**Calculated electron affinity, band gap, ionisation energy and in-plane Young's modulus of single layers**

In this example we computed the electron affinity, band gap, ionisation energy and in-plane Young's modulus of 9 single layers. Every calculation used r2SCAN+D3(BJ)-ATM and was run in the unnamed plane-wave code.

| crystal | electron affinity (eV) | band gap (eV) | ionisation energy (eV) | in-plane Young's modulus (N/m) |
|---|---|---|---|---|
| SnS2 | 5.1 | 1.969 | 7.112 | 76.02 |
| BN | 0.8 | 5.230 | 6.037 | 291.25 |
| AlHSO | 1.8 | 4.075 | 5.895 | 158.34 |
| AlHS2 | 3.2 | 2.409 | 5.632 | 86.66 |
| AlN | 2.1 | 3.468 | 5.551 | 121.72 |
| AlHO2 | 0.9 | 5.081 | 5.945 | 189.36 |
| HfTeS | 4.6 | 0.227 | 4.821 | 66.77 |
| SnSe2 | 5.2 | 1.122 | 6.333 | 65.71 |
| HfTeSe | 4.7 | 0.249 | 4.970 | 62.12 |

The in-plane Young's modulus was highest for BN at 291.25 N/m and lowest for HfTeSe at 62.12 N/m. Next we compared the in-plane Young's modulus with the band gap. Crystals with a higher in-plane Young's modulus mostly had a larger band gap as well, though not in every case. Not all crystals followed this. Compared with SnSe2, HfTeS had a higher in-plane Young's modulus, 66.77 N/m against 65.71 N/m, and still a smaller band gap, 0.227 eV against 1.122 eV.